## Computed maximum zone-centre phonon frequency without LO shift, mean nearest-neighbour distance, Poisson's ratio and shear modulus of crystals that contain bromine

The table below holds calculated values of maximum zone-centre phonon frequency without LO shift, mean nearest-neighbour distance, Poisson's ratio and shear modulus for 8 crystals that contain bromine. All of them come from PET-MAD-S 1.6+D3(BJ) runs in UPET.

| crystal | structure | max. phonon at Γ, no LO shift (cm⁻¹) | mean nearest-neighbour distance (Å) | Poisson's ratio | shear modulus (GPa) |
|---|---|---|---|---|---|
| C5Br4 | P2_1/c | 1511 | 1.6092 | 0.35 | 3.79 |
| Ca4CBr4 | I4/mmm | 372 | 2.7810 | 0.26 | 26.96 |
| Zn2PBr | P3m1 | 372 | 2.3507 | 0.30 | 17.69 |
| MoAsBr | R3m | 316 | 2.5550 | 0.30 | 26.13 |
| Sn2BrN | Pmn2_1 | 469 | 2.3807 | 0.19 | 21.91 |
| Ba3CaBr8 | Pm-3m | 147 | 3.1780 | 0.36 | 9.18 |
| Rb4TiPtBr12 | P-3m1 | 286 | 2.7444 | 0.31 | 6.53 |
| WAsBr | P6_3mc | 289 | 2.5564 | 0.31 | 22.29 |

The Poisson's ratio and the shear modulus largely move in opposite directions. MoAsBr breaks the pattern relative to Sn2BrN. Its Poisson's ratio is higher (0.30 against 0.19), and still its shear modulus is higher (26.13 GPa against 21.91 GPa). Sn2BrN shows the lowest Poisson's ratio, 0.19, and Ba3CaBr8 the highest, 0.36.